Using VASP at the PBE level, we computed the maximum shift of a host atom and outward shift of the neighbours of 7 point defects in crystals that contain gallium. The table collects these results.

```
crystal      crystal structure                                                       defect  max. shift of a host atom (Å)  mean outward shift of neighbours (Å)
GaAl3N4                 Pmc2_1                    N vacancy (site 1 of 4), cell of 31 atoms                           0.13                                 -0.04
AlGaIn2N4                   Pm            Al-on-In antisite (site 2 of 2), cell of 32 atoms                           0.24                                 -0.22
AlGa3In2N6                  Pm            Al-on-Ga antisite (site 3 of 3), cell of 24 atoms                           0.06                                 -0.05
Ga2InSb2P                 P3m1  Ga-on-Sb antisite (next to 3 Ga and 1 In), cell of 24 atoms                           0.25                                 -0.15
GaSb                  wurtzite                                 Ga vacancy, cell of 35 atoms                           0.36                                 -0.26
AlGaIn2O6                   R3                          Al-on-Ga antisite, cell of 40 atoms                           0.07                                 -0.06
Al2Ga3SbAs4                R3m                  Al vacancy (next to 4 As), cell of 29 atoms                           0.20                                 -0.15
```

Of the crystals in the table, the N vacancy in GaAl3N4 has the largest outward shift of the neighbours, -0.04 Å, and the Ga vacancy in GaSb has the smallest, -0.26 Å. Crystals with a larger outward shift of the neighbours mostly have a smaller maximum shift of a host atom, although this is a tendency rather than a strict rule. A counterexample is found in the N vacancy in GaAl3N4 and the Al-on-Ga antisite in AlGa3In2N6: -0.04 Å against -0.05 Å in outward shift of the neighbours, so the N vacancy in GaAl3N4 has the larger outward shift of the neighbours, but 0.13 Å against 0.06 Å in maximum shift of a host atom, so its maximum shift of a host atom is larger. Averaged over the 3 crystals that contain antimony, the outward shift of the neighbours is -0.19 Å. For the remaining crystals the average is -0.09 Å.